## Elemental crystals: calculated density and volume per atom

The table below lists the density and volume per atom of 18 elemental crystals, calculated with PBEsol in VASP.

| crystal | structure | density (g/cm³) | volume per atom (Å³) |
|---|---|---|---|
| Ir | I4_1/amd | 20.3 | 15.7 |
| Pt | I4_1/amd | 19.7 | 16.4 |
| Bi | P6/mmm | 11.5 | 30.1 |
| Ta | diamond | 11.1 | 27.2 |
| Sn | Pm-3n | 7.3 | 26.9 |
| Cr | I4_1/amd | 7.3 | 11.9 |
| Te | Cmce | 7.2 | 29.4 |
| Ni | diamond | 6.2 | 15.6 |
| Pr | bcc | 5.3 | 44.4 |
| Zr | diamond | 5.2 | 29.0 |
| Ba | diamond | 4.3 | 53.5 |
| Ba | Pm-3n | 3.9 | 59.0 |
| N | hcp | 3.5 | 6.7 |
| N | P4_332 | 3.2 | 7.3 |
| Ba | Cmmm | 2.8 | 81.3 |
| B | P3_121 | 2.7 | 6.6 |
| Al | P2_1/m | 2.7 | 16.7 |
| Li | P6/mmm | 0.6 | 20.0 |

- B and Ba (Cmmm) mark the lower and upper limits of the volume per atom, with 6.6 Å³ and 81.3 Å³ respectively.
- The volume per atom and the density appear to vary independently here.
- For any crystal, the density equals the mean atomic mass over the volume per atom. If the mass is given in u and the volume in Å³, a factor of 1.6605 converts the result to g/cm³.
- Averaged over the 3 crystals that contain barium, the volume per atom is 64.6 Å³. For the remaining crystals the mean is 20.3 Å³.
- With almost equal volume per atom, 16.4 Å³ for Pt and 16.7 Å³ for Al, the two crystals still differ clearly in density: 19.7 g/cm³ and 2.7 g/cm³.